Density and mean nearest-neighbour distance of crystals that contain tin

Using PET-OMAD-S as implemented in UPET, we obtain the density and mean nearest-neighbour distance of 11 crystals that contain tin, shown in the table. Unlike the other columns, the mean atomic mass comes directly from the formula rather than from the calculations.

| crystal | structure | density (g/cm³) | mean nearest-neighbour distance (Å) | mean atomic mass (u) |
|---|---|---|---|---|
| Si4GeSnN8 | Pm | 4.21 | 1.771 | 29.70 |
| MgSi2SnN4 | Cm | 4.42 | 1.836 | 31.90 |
| SnO2 | C222_1 | 3.74 | 1.936 | 50.24 |
| ScInSnC2 | P-4m2 | 4.97 | 2.397 | 60.50 |
| ZrSnSe4 | P-4m2 | 5.94 | 2.656 | 87.64 |
| Nb3Sn | Cu3Au type | 9.04 | 2.955 | 99.36 |
| CdSn2As2 | R-3m | 6.91 | 2.780 | 99.93 |
| SnPb2S3 | Immm | 6.96 | 2.897 | 104.88 |
| CdCu2SnTe4 | I-42m | 6.09 | 2.622 | 108.58 |
| SnPb3Se2S2 | Cmmm | 7.52 | 2.963 | 120.30 |
| SnBi | rock salt | 8.88 | 3.129 | 163.84 |

The highest density belongs to Nb3Sn, with 9.04 g/cm³. At the other end, the density of SnO2 is lowest, with 3.74 g/cm³. The density mostly increases along with the mean nearest-neighbour distance: a larger mean nearest-neighbour distance usually comes with a higher density. SnO2 departs from this trend: its mean nearest-neighbour distance is larger than that of Si4GeSnN8 (1.936 Å against 1.771 Å), yet its density is lower (3.74 g/cm³ against 4.21 g/cm³).